## Films with (001) faces and their electron affinity, surface energy, ionisation energy and minimum direct gap

Here we collect 7 films with (001) faces. For each one the table gives the electron affinity, surface energy, ionisation energy and minimum direct gap, calculated with PBEsol using GPAW.

```
crystal,crystal structure,film,electron affinity (eV),surface energy (J/m²),ionisation energy (eV),minimum direct gap (eV)
HfGeO4(001),I4_1/a,7.8 Å,3.88,1.153,7.6,3.9
AlHO2(001),Pa-3,11.9 Å,2.74,0.977,7.0,4.3
Na2SO4(001),Fddd,12.3 Å,2.10,0.318,7.0,4.9
PbF2(001),P2_12_12_1,4.0 Å,1.64,0.203,6.6,5.2
Na3SbSe4(001),I-43m,14.8 Å,4.54,0.245,5.6,1.1
Hg2P3Cl(001),C2/c,3.7 Å,3.43,0.395,5.3,2.2
PbS(001),rock salt,8.9 Å,3.58,0.306,4.4,0.8
```

The minimum direct gap ranges from 0.8 eV for PbS(001) up to 5.2 eV for PbF2(001). On the whole, a larger minimum direct gap goes with a smaller electron affinity in this table. Expect some exceptions.

Not every pair follows this. For HfGeO4(001) the minimum direct gap is 3.9 eV and the electron affinity is 3.88 eV. For Hg2P3Cl(001) they are 2.2 eV and 3.43 eV. So the larger minimum direct gap here comes with the larger electron affinity. The mean minimum direct gap is 4.4 eV for the 3 crystals that contain oxygen and 2.3 eV for all others.